### The band gap and effective electron mass of crystals of space group C222_1

The following table gives calculated values for 8 crystals of space group C222_1: the band gap and effective electron mass, obtained with PBE in SIESTA. Of the listed quantities, the mean atomic mass is the one that does not depend on the calculations, since the formula determines it.

```
crystal    band gap (eV)  mean atomic mass (u)  electron mass (mₑ)
SiCO4               6.33                    17                0.73
SiO2                5.78                    20                1.52
AlPO4               5.35                    20                0.52
GaPO4               4.11                    27                0.54
Li2AlGaO4           3.81                    22                0.45
TiO2                3.25                    27                1.00
GeO2                3.01                    35                0.60
SnSiO4              2.95                    35                0.59
```

No clear connection between the band gap and the effective electron mass can be read from this table.

The band gaps here come from PBE, which usually gives values below the measured ones.